Calculated density and mean nearest-neighbour distance of crystals that contain lanthanum

Listed: density and mean nearest-neighbour distance of 6 crystals that contain lanthanum, computed with rSCAN in VASP 6.6.1. Mean atomic masses are taken from the formulas, not from the calculations.

| crystal | density (g/cm³) | mean nearest-neighbour distance (Å) | mean atomic mass (u) |
|---|---|---|---|
| LaPd5 (P6/mmm) | 10.08 | 2.755 | 111.8 |
| LaIrGe3 (I4mm) | 9.12 | 2.594 | 109.8 |
| LaS (rock salt) | 5.59 | 2.939 | 85.5 |
| LaN (wurtzite) | 5.82 | 2.440 | 76.5 |
| NaLaTi2Se6 (Amm2) | 4.78 | 2.535 | 73.1 |
| La5AlO9 (P3m1) | 6.31 | 2.305 | 57.7 |

A larger mean nearest-neighbour distance mostly goes with a higher mean atomic mass here. Against this trend, the mean atomic mass of LaS (85.5 u) is lower than that of LaPd5 (111.8 u), even though the mean nearest-neighbour distance of LaS (2.939 Å) is larger than that of LaPd5 (2.755 Å). Of all entries, LaS has the largest mean nearest-neighbour distance (2.939 Å) and La5AlO9 the smallest (2.305 Å).